For 13 crystals that contain gold, the mean nearest-neighbour distance and formation energy were calculated with PBEsol, using the unnamed plane-wave code, and are listed in the table.

```json
[
  {"crystal": "BeAu2SnS4", "structure": "I-4", "mean nearest-neighbour distance (Å)": 2.240, "formation energy (eV/atom)": -0.32},
  {"crystal": "AlAu", "structure": "P2_1/m", "mean nearest-neighbour distance (Å)": 2.602, "formation energy (eV/atom)": -0.43},
  {"crystal": "Cu5Au3Sn8", "structure": "Pm", "mean nearest-neighbour distance (Å)": 2.609, "formation energy (eV/atom)": -0.13},
  {"crystal": "Li3Au2F5", "structure": "Immm", "mean nearest-neighbour distance (Å)": 1.977, "formation energy (eV/atom)": -1.91},
  {"crystal": "In3Au", "structure": "Pm-3n", "mean nearest-neighbour distance (Å)": 2.926, "formation energy (eV/atom)": 0.01},
  {"crystal": "Ag3Au3Sn2", "structure": "R-3m", "mean nearest-neighbour distance (Å)": 2.847, "formation energy (eV/atom)": -0.03},
  {"crystal": "AuPd3", "structure": "Pmm2", "mean nearest-neighbour distance (Å)": 2.744, "formation energy (eV/atom)": 0.00},
  {"crystal": "AgAuHg2", "structure": "Pmm2", "mean nearest-neighbour distance (Å)": 2.932, "formation energy (eV/atom)": 0.02},
  {"crystal": "Cs2AgAuO2", "structure": "Fmmm", "mean nearest-neighbour distance (Å)": 2.320, "formation energy (eV/atom)": -0.83},
  {"crystal": "Au3Pd5Sn8", "structure": "Pm", "mean nearest-neighbour distance (Å)": 2.729, "formation energy (eV/atom)": -0.43},
  {"crystal": "Li3AgAuF5", "structure": "Imm2", "mean nearest-neighbour distance (Å)": 2.029, "formation energy (eV/atom)": -1.97},
  {"crystal": "CaCuAuSn2", "structure": "P2/m", "mean nearest-neighbour distance (Å)": 2.735, "formation energy (eV/atom)": -0.43},
  {"crystal": "LaAuSn", "structure": "P6_3mc", "mean nearest-neighbour distance (Å)": 2.921, "formation energy (eV/atom)": -0.90}
]
```

Of all entries, Li3Au2F5 shows the smallest mean nearest-neighbour distance, 1.977 Å, while AgAuHg2 shows the largest, 2.932 Å. Crystals with a larger mean nearest-neighbour distance tend to have a higher formation energy as well. One exception is LaAuSn. Its mean nearest-neighbour distance of 2.921 Å is larger than the 2.240 Å of BeAu2SnS4, but its formation energy, -0.90 eV/atom, is lower than that of BeAu2SnS4, -0.32 eV/atom. For In3Au and LaAuSn, the mean nearest-neighbour distance is almost the same (2.926 Å against 2.921 Å), whereas the formation energy differs clearly (0.01 eV/atom against -0.90 eV/atom).

Whether every crystal here can be made is beyond what these calculations show. Some of them exist only on paper.